### Table of density, maximum atomic spin moment and volume per atom for crystals that contain iron

The 10 crystals that contain iron in the table are listed with their density, maximum atomic spin moment and volume per atom. These were obtained from calculations with PBE in GPAW 26.7.0.

```
crystal            density (g/cm³)  max. spin moment of an atom (μB)  volume per atom (Å³)
SrCaFe2Bi4 (P4mm)            8.088                             2.679                 27.60
FeNi4Pd2Pt (P4mm)           11.268                             2.999                 12.87
Fe3C (Pnma)                  7.775                             2.001                  9.59
MgFe2B2 (I4/mmm)             5.190                             1.328                 10.09
NbFe6Ge6 (P6/mmm)            8.082                             1.961                 13.65
Sc3FeC4 (Immm)               4.451                             0.656                 11.13
Fe2Pt (CdI2 type)           12.406                             2.806                 13.69
AlFe2W (I4/mmm)             10.523                             1.066                 12.72
Mn2FeCo (P4mm)               8.094                             2.624                 11.52
Cs2Fe2I3Cl3 (Cm)             4.016                             3.360                 35.75
```

A larger maximum atomic spin moment generally goes with a larger volume per atom. Fe3C and AlFe2W run against this tendency. Fe3C has the larger maximum atomic spin moment, 2.001 μB against 1.066 μB, but its volume per atom, 9.59 Å³, is smaller than the 12.72 Å³ of AlFe2W. In the table, Cs2Fe2I3Cl3 has the largest maximum atomic spin moment, at 3.360 μB, and Sc3FeC4 has the smallest maximum atomic spin moment, at 0.656 μB.

PBE usually gives volumes slightly larger than measured ones, and so densities slightly too low.